Below are calculated formation energy and mean nearest-neighbour distance for 17 crystals of two elements. The values come from optB86b-vdW calculations run in VASP 6.6.1.

<table>
<tr><th>crystal</th><th>formation energy (eV/atom)</th><th>mean nearest-neighbour distance (Å)</th></tr>
<tr><td>TiCo (CsCl type)</td><td>−0.4190</td><td>2.55</td></tr>
<tr><td>V3W5 (Im-3m)</td><td>−0.0906</td><td>2.68</td></tr>
<tr><td>SiGe7 (P3m1)</td><td>0.0215</td><td>2.47</td></tr>
<tr><td>AlRu (CsCl type)</td><td>−0.6243</td><td>2.59</td></tr>
<tr><td>TaMo3 (P4/mmm)</td><td>−0.1179</td><td>2.75</td></tr>
<tr><td>SiGe3 (R3m)</td><td>0.0152</td><td>2.43</td></tr>
<tr><td>K2Hg7 (P-3m1)</td><td>−0.2323</td><td>3.15</td></tr>
<tr><td>BaSe3 (P4/mbm)</td><td>−1.0866</td><td>2.87</td></tr>
<tr><td>Ga2Pt (antifluorite)</td><td>−0.5520</td><td>2.58</td></tr>
<tr><td>VNi2 (Immm)</td><td>−0.2562</td><td>2.50</td></tr>
<tr><td>AlGe (Cmmm)</td><td>0.1782</td><td>2.85</td></tr>
<tr><td>Al7Pb (P4/mmm)</td><td>0.1523</td><td>2.88</td></tr>
<tr><td>ThBi (CsCl type)</td><td>−0.5954</td><td>3.39</td></tr>
<tr><td>NiSi2 (fluorite)</td><td>−0.3362</td><td>2.35</td></tr>
<tr><td>Hf2Ag (I4/mmm)</td><td>−0.1311</td><td>2.99</td></tr>
<tr><td>Ge7Sn (P3m1)</td><td>0.0340</td><td>2.51</td></tr>
<tr><td>ZnTe (wurtzite)</td><td>−0.4053</td><td>2.65</td></tr>
</table>

Of all entries, the formation energy is highest for AlGe, at 0.1782 eV/atom, and lowest for BaSe3, at −1.0866 eV/atom. In this set, knowing the mean nearest-neighbour distance gives no useful indication of the formation energy. Crystals that contain germanium, 4 in total, average 0.0622 eV/atom in formation energy. The remaining crystals average −0.3611 eV/atom.